The volume per atom and density of 14 crystals that contain copper are tabulated below. I obtained them from calculations with r2SCAN, carried out in GPAW. Mean atomic masses are taken from the formulas, not from the calculations.

```
crystal,structure,volume per atom (Å³),mean atomic mass (u),density (g/cm³)
CuS,zinc blende,17.362,48,4.572
Ti2TaNbCu2Ru2,Pmmm,14.981,87,9.682
CuAg,P3m1,14.676,86,9.698
NbCu5,R-3c,12.791,68,8.885
Cu2Ru,antifluorite,15.453,76,8.173
AlCu,C2/m,13.779,45,5.455
TaCu,R-3m,15.419,122,13.165
ZrCuHg2,F-43m,18.773,139,12.294
Mg3Cu3As4,P-43m,19.859,56,4.710
ScGaCu2,Heusler,14.504,60,6.920
Sr2CuO4,I4/mmm,13.073,43,5.494
GaCuSeS,P4/mmm,17.024,61,5.957
ZnCu2GeTe4,Ama2,27.082,97,5.944
CaZn2Cu3,Cmmm,15.723,60,6.363
```

Mean atomic mass and density broadly move together. Most crystals with a higher mean atomic mass also have a higher density. I find that ZnCu2GeTe4 and NbCu5 break the tendency. ZnCu2GeTe4 has the higher mean atomic mass (97 u to 68 u), while its density, 5.944 g/cm³, is lower than that of NbCu5, 8.885 g/cm³. The lower density of ZnCu2GeTe4 comes from the space its atoms occupy. Its volume per atom is 27.082 Å³, compared with 12.791 Å³ for NbCu5, and that outweighs the heavier atoms.